**Table of formation energy, maximum zone-centre phonon frequency without LO shift and mean nearest-neighbour distance for crystals that contain oxygen**

The formation energy, maximum zone-centre phonon frequency without LO shift and mean nearest-neighbour distance were calculated for 8 crystals that contain oxygen. The method is SevenNet-0. The program is SevenNet 0.13.0. The mean atomic mass is not a calculated result. It follows from the formula.

```
crystal     structure  formation energy (eV/atom)  max. phonon at Γ, no LO shift (cm⁻¹)  mean atomic mass (u)  mean nearest-neighbour distance (Å)
LaYMgO4          I4mm                       −3.14                                   725                    45                                 2.08
NaLaZr2O6        Pmm2                       −3.13                                   738                    44                                 2.15
MgO          P6_3/mmc                       −2.67                                   504                    20                                 2.03
SrAl2SnO6         R32                       −2.46                                   754                    36                                 1.98
InBiOF5          C2/m                       −2.01                                   560                    54                                 2.17
MgZn2Sn3O6       P3m1                       −1.39                                   541                    51                                 2.08
Pb2As2O7        Fd-3m                       −1.05                                   481                    61                                 2.06
Sb2POF         P4/nmm                       −0.94                                   421                    62                                 2.47
```

The maximum zone-centre phonon frequency without LO shift ranges from 421 cm⁻¹ for Sb2POF to 754 cm⁻¹ for SrAl2SnO6. The formation energy and the maximum zone-centre phonon frequency without LO shift tend to move in opposite directions. A higher formation energy mostly goes with a lower maximum zone-centre phonon frequency without LO shift. Compare SrAl2SnO6 and LaYMgO4. SrAl2SnO6 has a higher formation energy, −2.46 eV/atom against −3.14 eV/atom. Yet its maximum zone-centre phonon frequency without LO shift is higher, 754 cm⁻¹ against 725 cm⁻¹.